Results for films with (110) faces that contain silicon: mean nearest-neighbour distance and surface energy

Using UPET at the PET-OMat-S level, I obtained the mean nearest-neighbour distance and surface energy of 12 films with (110) faces that contain silicon, as listed below.

| crystal | crystal structure | film | mean nearest-neighbour distance (Å) | surface energy (J/m²) |
|---|---|---|---|---|
| NiPtSiGe(110) | P4mm | 9.4 Å | 2.4221 | 0.67 |
| NiPdSiGe(110) | Pmm2 | 9.3 Å | 2.4265 | 0.69 |
| NiPdSi2(110) | P4mm | 4.6 Å | 2.3582 | 0.75 |
| NiCuSi(110) | half-Heusler | 3.8 Å | 2.3010 | 1.33 |
| CoNiSi2(110) | Pmc2_1 | 11.0 Å | 2.2562 | 1.62 |
| ZrSi2(110) | Cmcm | 10.7 Å | 2.5509 | 1.70 |
| TiPdSi(110) | half-Heusler | 4.1 Å | 2.4566 | 1.74 |
| SiO2(110) | C222_1 | 13.1 Å | 1.5930 | 1.76 |
| TaNiSi(110) | half-Heusler | 4.0 Å | 2.3705 | 1.88 |
| ZnRu2Si(110) | P4/mmm | 4.1 Å | 2.4990 | 1.95 |
| Fe3Si(110) | Fm-3m | 7.8 Å | 2.4095 | 2.17 |
| SiSnC2(110) | I-42d | 8.4 Å | 1.9263 | 2.23 |

Sorting the crystals by mean nearest-neighbour distance does not bring their surface energy into any recognisable order. The 6 crystals that contain nickel have a mean surface energy of 1.16 J/m². For the others the mean is 1.93 J/m².